We calculated the densities of 13 crystals of two elements with PBE in VASP. The table collects the results. Mean atomic masses are taken from the formulas, not from the calculations.

```
crystal	density (g/cm³)	mean atomic mass (u)
Li3H2 (P321)	0.73	5
Si3Cl2 (P6/mmm)	1.77	31
Al4Cl (Cmmm)	2.10	29
Al4Co (Pm-3m)	3.03	33
SbH (P-3m1)	3.28	61
TiAl3 (Cm)	3.29	32
Si2Ge (R3m)	3.53	43
Be4Sb3 (Im-3m)	5.03	57
RbZr2 (P-62m)	5.21	89
Ga3N4 (I4/mmm)	5.83	38
Ta2Be (F-43m)	10.65	124
Bi3O (Fm-3m)	10.74	161
PdBi (rock salt)	11.14	158
```

The crystals with a higher density mostly also have a higher mean atomic mass. One exception is Ga3N4, whose density (5.83 g/cm³) is higher than that of SbH (3.28 g/cm³) while its mean atomic mass (38 u) is lower than that of SbH (61 u). Since density is mean atomic mass over volume per atom, the larger volume per atom of SbH (31.05 Å³, compared with 10.79 Å³ for Ga3N4) outweighs its heavier atoms and makes it less dense. PBE usually gives volumes slightly larger than measured, and so densities slightly too low.